Listed are 9 crystals that contain selenium with their density, formation energy, band gap and volume per atom, each calculated with PBE in VASP 6.6.1.

```
crystal              density (g/cm³)  formation energy (eV/atom)  band gap (eV)  volume per atom (Å³)
Al4Se2SI (Cm)                    2.8                     -0.3423          0.000                  31.3
Hg2PbSeS2 (P3m1)                 6.7                     -0.2115          0.265                  31.3
Pb6TeSe2S3 (P4/mmm)              7.6                     -0.5075          0.217                  29.5
Zn2Hg2TeSe3 (Fmm2)               6.5                     -0.3953          0.000                  28.4
CdHgSeS (P3m1)                   6.2                     -0.3748          0.000                  28.4
Cd2Pb2Se3S (Pm)                  7.3                     -0.5120          0.534                  26.0
Zn3SeS2 (Imm2)                   4.4                     -0.7657          1.609                  21.3
ZnW6SiSe6 (P-6)                 10.1                     -0.0025          0.000                  19.6
MnSe2O6 (P2_1/c)                 3.9                     -1.0881          1.441                  14.6
```

- Averaged over the 3 crystals that contain mercury, the band gap is 0.088 eV, against 0.634 eV for the rest.
- As a tendency, crystals whose band gap is larger have a lower formation energy.
- An exception is Hg2PbSeS2: its band gap is larger than that of Zn2Hg2TeSe3 (0.265 eV against 0.000 eV), yet its formation energy is higher (-0.2115 eV/atom against -0.3953 eV/atom).